# Films that contain cobalt: surface energy and mean nearest-neighbour distance

The table below lists 11 films that contain cobalt with their surface energy and mean nearest-neighbour distance. All values were calculated with SevenNet-0 in SevenNet 0.13.0.

| crystal | crystal structure | film | surface energy (J/m²) | mean nearest-neighbour distance (Å) |
|---|---|---|---|---|
| CoNiSi2(110) | Pmm2 | 6.5 Å | 1.01 | 2.2988 |
| TiCoSiGe(100) | Pmn2_1 | 3.8 Å | 1.02 | 2.3725 |
| CoB(100) | Pnma | 10.3 Å | 2.48 | 1.9509 |
| CoNi2Si6(100) | Immm | 5.7 Å | 0.96 | 2.2855 |
| CoNiB(110) | Fmmm | 5.3 Å | 2.29 | 2.0452 |
| Fe3Co(010) | Cmmm | 4.0 Å | 1.59 | 2.3144 |
| Ga3CoCu(11-20) | P3m1 | 6.2 Å | 0.84 | 2.4179 |
| TiCo(110) | CsCl type | 4.2 Å | 1.45 | 2.4107 |
| CoSi2(110) | fluorite | 5.6 Å | 0.99 | 2.2646 |
| FeCo(100) | Cmmm | 4.2 Å | 2.99 | 2.4779 |
| AlCo(10-10) | R-3m | 4.7 Å | 1.73 | 2.4204 |

FeCo(100) comes out on top in mean nearest-neighbour distance, at 2.4779 Å, while CoB(100) sits at the bottom with 1.9509 Å. We do not see any clear link between mean nearest-neighbour distance and surface energy for these crystals. Ga3CoCu(11-20) and AlCo(10-10) almost match in mean nearest-neighbour distance, at 2.4179 Å and 2.4204 Å, but differ clearly in surface energy, at 0.84 J/m² and 1.73 J/m².